## Calculated gap between filled and empty levels and maximum atomic spin moment of point defects in crystals that contain germanium

The table below lists gap between filled and empty levels and maximum atomic spin moment for 15 point defects in crystals that contain germanium. All values were calculated at the PBE level with CP2K 2026.2.

| crystal | crystal structure | defect | gap between filled and empty levels (eV) | max. spin moment of an atom (μB) |
|---|---|---|---|---|
| Zn2GeSnN4 | Pc | 12.5% C | 0.0 | 0.513 |
| Mg2GeO4 | P-3m1 | Mg vacancy (site 2 of 2), cell of 27 atoms | 0.0 | 0.359 |
| SiGeO4 | C222_1 | F-doped, cell of 24 atoms | 1.2 | 0.734 |
| Ge5SnN8 | R-3m | 20% Ga | 0.0 | 0.204 |
| Hf2GeO6 | C222 | 16.7% N | 0.4 | 0.917 |
| HfGeO4 | I4_1/a | 25% Al | 0.0 | 0.137 |
| Si3GeSn2N8 | Pm | 6.25% C | 0.8 | 0.938 |
| TiGeO4 | Cmmm | V-doped, cell of 24 atoms | 0.3 | 0.964 |
| Hf3GeO8 | P-43m | F interstitial, cell of 25 atoms | 0.0 | 0.127 |
| Al2Ga2GeO8 | C2/m | N-doped, cell of 26 atoms | 1.3 | 0.950 |
| GeO2 | P4_2/mnm | N-doped, cell of 24 atoms | 0.9 | 0.965 |
| ZrHfGe2O8 | I-4m2 | Ge vacancy (site 2 of 2), cell of 35 atoms | 0.0 | 0.867 |
| Si5GeN8 | I-4 | B-doped, cell of 56 atoms | 0.0 | 0.102 |
| Cs2GeCl6 | Fm-3m | Al-doped, cell of 36 atoms | 0.0 | 0.145 |
| Ge2Sb2Te5 | Cm | Sb-on-Te antisite (site 2 of 5), cell of 36 atoms | 0.0 | 0.811 |

- The maximum atomic spin moment and the gap between filled and empty levels broadly rise together: a larger maximum atomic spin moment usually comes with a larger gap between filled and empty levels.
- V-doped TiGeO4 and F-doped SiGeO4 do not follow this tendency. V-doped TiGeO4 has the larger maximum atomic spin moment (0.964 μB against 0.734 μB), but its gap between filled and empty levels (0.3 eV) is smaller than that of F-doped SiGeO4 (1.2 eV).
- Another case: with maximum atomic spin moment values of 0.965 μB for N-doped GeO2 and 0.950 μB for N-doped Al2Ga2GeO8, N-doped GeO2 has the larger maximum atomic spin moment, while its gap between filled and empty levels of 0.9 eV is smaller than the value of 1.3 eV found for N-doped Al2Ga2GeO8.